Calculated electron affinity, mean nearest-neighbour distance, minimum direct gap and ionisation energy for films that contain sulfur

Below are the electron affinity, mean nearest-neighbour distance, minimum direct gap and ionisation energy of 13 films that contain sulfur, all calculated with LDA in SIESTA.

```
crystal         crystal structure                    film  electron affinity (eV)  mean nearest-neighbour distance (Å)  minimum direct gap (eV)  ionisation energy (eV)
Pb2TeS(010)                     –   8 Å, S at the surface                    4.49                                 2.95                    0.583                     4.9
CaPbTeS(11-20)                  –   9 Å, S at the surface                    3.22                                 2.83                    1.545                     4.7
Pb2SeS(100)                P4/nmm                   4.3 Å                    3.39                                 2.77                    1.734                     4.9
PbS(001)                rock salt                   5.9 Å                    3.01                                 2.68                    1.553                     4.6
Hg3TeS2(110)                    –   7 Å, S at the surface                    5.17                                 2.62                    0.493                     5.7
Ge2TeS(11-20)                 R3m                   8.0 Å                    4.24                                 2.55                    0.850                     5.0
CdHgSeS(11-20)               P3m1                   8.5 Å                    4.43                                 2.51                    1.434                     5.9
SrCu2S2(101)               I4/mmm                  10.7 Å                    3.84                                 2.42                    0.742                     4.6
Li2S(11-20)              P6_3/mmc                   7.8 Å                    1.82                                 2.30                    3.264                     5.1
Zn2SeS(11-20)                 R3m                   4.0 Å                    3.02                                 2.28                    3.033                     6.1
K2SCl2O5(010)                   –  11 Å, S at the surface                    3.00                                 1.79                    3.346                     6.3
Y3P3S2O10(100)                  –  10 Å, S at the surface                    2.74                                 1.72                    2.624                     5.4
CaSO4(001)                   Cmcm                  10.5 Å                    1.39                                 1.62                    6.519                     7.2
```

Where the mean nearest-neighbour distance is larger, the ionisation energy tends to be lower. Compare Pb2TeS(010) with PbS(001). The mean nearest-neighbour distance of Pb2TeS(010) is larger (2.95 Å against 2.68 Å), and still its ionisation energy of 4.9 eV is higher than that of PbS(001), which is 4.6 eV.